Elastic constant C11, Young's modulus and Poisson's ratio of crystals that contain bromine

For each of 6 crystals that contain bromine, the table gives elastic constant C11, Young's modulus and Poisson's ratio. These are r2SCAN+D3(BJ) results obtained with GPAW.

| crystal | structure | C11 (GPa) | Young's modulus (GPa) | Poisson's ratio |
|---|---|---|---|---|
| Li3BrCl2 | I4/mmm | 68.30 | 59.31 | 0.22 |
| SnBr4 | P-43m | 10.30 | 10.02 | 0.22 |
| PBr3 | P6_3 | 13.48 | 10.11 | 0.27 |
| CsPbBr3 | cubic perovskite | 53.16 | 25.29 | 0.31 |
| AuBr | P4_2/ncm | 29.72 | 20.64 | 0.33 |
| HgBr | I4/mmm | 20.71 | 19.99 | 0.36 |

Elastic constant C11 and Young's modulus give the same order of the crystals throughout. Of the crystals listed, Li3BrCl2 has the highest Young's modulus and SnBr4 the lowest.